Results for crystals of space group P4/mmm that contain oxygen: band gap, density, formation energy and lattice parameter a

I calculated the band gap, density, formation energy and lattice parameter a of 8 crystals of space group P4/mmm that contain oxygen with RPBE, using VASP 6.6.1, and the values are collected below.

```
crystal    band gap (eV)  density (g/cm³)  formation energy (eV/atom)   a (Å)
BaCa2PbO             0.0              5.1                       -1.29  5.1054
LaLu2YO6             2.1              7.4                       -2.89  4.2362
ZrHfPb2O6            2.4              8.7                       -2.35  4.2010
ZrHfSn2O6            1.8              6.8                       -2.23  4.1813
SrFeCO2              0.0              5.0                       -0.69  4.1094
HfTiSn2O6            1.2              6.9                       -2.14  4.0934
HfRuSn2O6            0.0              7.5                       -1.46  4.0798
LaYAl2O6             3.2              5.8                       -3.04  3.7914
```

Most crystals with a higher formation energy have a smaller band gap. Compared with LaLu2YO6, ZrHfPb2O6 has a higher formation energy (-2.35 eV/atom against -2.89 eV/atom) and still a band gap that is larger (2.4 eV against 2.1 eV). With RPBE, calculated band gaps usually come out smaller than measured values.